Calculations with PBE in Elk yield the density of states near the Fermi level and Fermi velocity for 10 crystals of space group R-3m. These values make up the table. The calculations start from structures relaxed with another method, r2SCAN. The formula alone fixes the mean atomic mass listed in the table.

```
crystal,DOS within 0.2 eV of the Fermi level (states/eV per atom),mean atomic mass (u),mean Fermi velocity (×10⁵ m/s)
CuSn,0.372,91.13,11.902
W2SiC,0.556,101.94,5.015
Ca2N,0.293,31.39,4.722
Sr2N,0.319,63.08,4.710
TaWSi2,0.739,105.24,4.606
TiMo,1.266,71.91,4.100
Mo2SiC,0.748,58.00,3.981
PdRu,1.402,103.75,3.866
Ti2N,0.836,36.58,2.915
Ba2N,0.614,96.22,2.806
```

- As a rule, a higher density of states near the Fermi level goes with a lower Fermi velocity, though the rule need not hold for every pair.
- The tendency does not hold for TiMo and Ba2N. Although the density of states near the Fermi level is higher for TiMo, at 1.266 states/eV per atom compared with 0.614 states/eV per atom, its Fermi velocity of 4.100 ×10⁵ m/s is higher than the 2.806 ×10⁵ m/s of Ba2N.
- Consider Ca2N 4.722 ×10⁵ m/s, Sr2N 4.710 ×10⁵ m/s, Ba2N 2.806 ×10⁵ m/s. These crystals differ in a single element from one group, and their Fermi velocity drops with every step down the group.